# Calculated ionisation energy, band gap and electron affinity of single layers

The table lists the ionisation energy, band gap and electron affinity of 6 single layers, calculated with PBE in GPAW.

```
crystal,ionisation energy (eV),band gap (eV),electron affinity (eV)
Sn2TeSe,4.178,0.761,3.42
Sb4Te2Se3S,5.161,0.466,4.70
Ge2Sb2S5,5.564,0.646,4.92
BiSb5Te3Se6,5.567,0.796,4.77
Ga3TeSeS,5.682,1.683,4.00
Hg2SnBr6,6.463,1.665,4.80
```

The band gap ranges from 0.466 eV for Sb4Te2Se3S to 1.683 eV for Ga3TeSeS. The ionisation energy and the band gap broadly increase together across the table. Sb4Te2Se3S and Sn2TeSe depart from this. Sb4Te2Se3S has the higher ionisation energy (5.161 eV against 4.178 eV), yet its band gap is smaller (0.466 eV against 0.761 eV). Crystals that contain antimony, 3 in number, show a mean band gap of 0.636 eV, while the others show 1.370 eV.